Calculations with PBEsol, run in GPAW 26.7.0, gave the mean nearest-neighbour distance, density of states near the Fermi level and density of 16 crystals of space group Cmmm, which are listed in the table. No calculation was needed for the mean atomic mass, which followed from the formula.

```
crystal     mean atomic mass (u)  mean nearest-neighbour distance (Å)  DOS within 0.2 eV of the Fermi level (states/eV per atom)  density (g/cm³)
Cu2SnSb                     91.9                                 2.90                                                       0.39              8.3
CdAg7                      108.4                                 2.87                                                       0.27             10.6
Au7Pd                      185.7                                 2.85                                                       0.33             18.2
TaWAs4                     110.7                                 2.75                                                       0.47             11.5
Zr2InCuAu                  111.6                                 2.69                                                       0.64              9.9
Zr4Cu4HgGe                  89.2                                 2.61                                                       0.78              8.9
Hf3TiSi4                    87.0                                 2.60                                                       0.28              8.0
Al4NiAgIr2                  82.4                                 2.57                                                       0.33             10.1
Al4CuPt                     61.1                                 2.53                                                       0.33              6.1
Ga4Ni3Pt                    81.3                                 2.52                                                       0.44             10.7
Al3Ni2Pt                    65.6                                 2.50                                                       0.38              8.6
Co2NiCu                     60.0                                 2.43                                                       1.18              9.3
RuSnS4                      58.0                                 2.37                                                       0.56              4.8
Zr3NbC4                     51.8                                 2.28                                                       0.24              7.1
Hf3TiC4                     78.9                                 2.25                                                       0.14             11.1
ZrNiH2                      38.0                                 1.95                                                       0.45              7.3
```

Within this set, knowing the density of states near the Fermi level of a crystal said little about its density. The density of states near the Fermi level ranged from 0.14 states/eV per atom for Hf3TiC4 to 1.18 states/eV per atom for Co2NiCu, so these two crystals had the lowest and the highest density of states near the Fermi level in the set.

It should be kept in mind that calculations of this kind do not establish that every crystal here can be made. Some are known only on paper.